The table holds calculated densities of states near the Fermi level. It covers 11 crystals of space group Pmm2. The method is PBE, and the program is CP2K 2026.2. Before these calculations, all structures had been relaxed with LDA. Mean atomic masses were not calculated by the method. They are taken from the formula.

```
crystal    DOS within 0.2 eV of the Fermi level (states/eV per atom)  mean atomic mass (u)
HfTiW2Si4                                                       0.40                  88.3
WMoN2                                                           0.50                  77.0
CsTiSeS                                                         0.61                  73.0
CsTiTeSe                                                        0.64                  96.8
LiInTeO                                                         0.23                  66.3
CsTiSeO                                                         0.49                  68.9
Co5Ru3                                                          1.48                  74.7
ZrTa3Si4                                                        0.44                  93.3
KTiSeS                                                          0.57                  49.5
ZrWN2                                                           0.08                  75.8
RbTiSeS                                                         0.57                  61.1
```

The density of states near the Fermi level ranges from 0.08 states/eV per atom for ZrWN2 to 1.48 states/eV per atom for Co5Ru3. Sorting by mean atomic mass gives no clear order in density of states near the Fermi level.